## Computed maximum shift of a host atom, defect formation energy and outward shift of the neighbours for point defects in crystals that contain lead

The following table holds maximum shift of a host atom, defect formation energy and outward shift of the neighbours of 10 point defects in crystals that contain lead, as computed with PBEsol in the unnamed plane-wave code.

| crystal | crystal structure | defect | max. shift of a host atom (Å) | defect formation energy (eV) | mean outward shift of neighbours (Å) |
|---|---|---|---|---|---|
| SnPb4Se5 | R-3m | Sn-on-Se antisite (site 2 of 3), cell of 30 atoms | 0.1 | 2.516 | 0.013 |
| Pb7TeSeS5 | R3m | S vacancy (site 2 of 5), cell of 41 atoms | 0.1 | 2.048 | -0.087 |
| ZrHf2MoPb2 | Immm | Pb-on-Hf antisite, cell of 36 atoms | 0.1 | 1.822 | 0.064 |
| Pb3TeSeS | P3m1 | Se-on-Pb antisite (next to 3 S and 3 Se), cell of 24 atoms | 0.2 | 2.160 | 0.057 |
| ZnPdRuPb | P4mm | Pb-on-Ru antisite, cell of 32 atoms | 0.2 | 1.312 | 0.152 |
| SnPbSe2 | R-3m | Se-on-Sn antisite, cell of 28 atoms | 0.3 | 2.056 | 0.002 |
| GePbC2 | P3m1 | Ge vacancy (site 2 of 2), cell of 31 atoms | 0.4 | 5.874 | 0.254 |
| HfPbO3 | Pbam | Pb vacancy (8-fold site), cell of 39 atoms | 0.5 | 4.248 | 0.170 |
| ScTaPb2O6 | Amm2 | O vacancy (next to 1 Ta), cell of 29 atoms | 0.6 | 5.399 | 0.284 |
| ZrTi2Pb3O9 | Cm | Zr-on-Pb antisite (5-fold site), cell of 30 atoms | 0.6 | -2.265 | -0.164 |

Among these crystals, the O vacancy in ScTaPb2O6 shows the largest outward shift of the neighbours (0.284 Å), while the Zr-on-Pb antisite in ZrTi2Pb3O9 shows the smallest (-0.164 Å). The table shows the outward shift of the neighbours mostly following the defect formation energy: higher defect formation energy, larger outward shift of the neighbours. Compare the Sn-on-Se antisite in SnPb4Se5 with the Pb-on-Ru antisite in ZnPdRuPb: the defect formation energy of the Sn-on-Se antisite in SnPb4Se5 is higher (2.516 eV against 1.312 eV), and still its outward shift of the neighbours is smaller, at 0.013 Å against 0.152 Å. Likewise, the comparison of the Se-on-Sn antisite in SnPbSe2 with the Pb-on-Hf antisite in ZrHf2MoPb2 runs against the tendency. The Se-on-Sn antisite in SnPbSe2 has the higher defect formation energy, 2.056 eV compared with 1.822 eV, but its outward shift of the neighbours of 0.002 Å is smaller than the 0.064 Å we compute for the Pb-on-Hf antisite in ZrHf2MoPb2. Averaged over the 4 crystals that contain selenium, the outward shift of the neighbours is -0.004 Å, against 0.127 Å for the rest.

Each defect is neutral, and its energy counts atoms exchanged with the pure elements.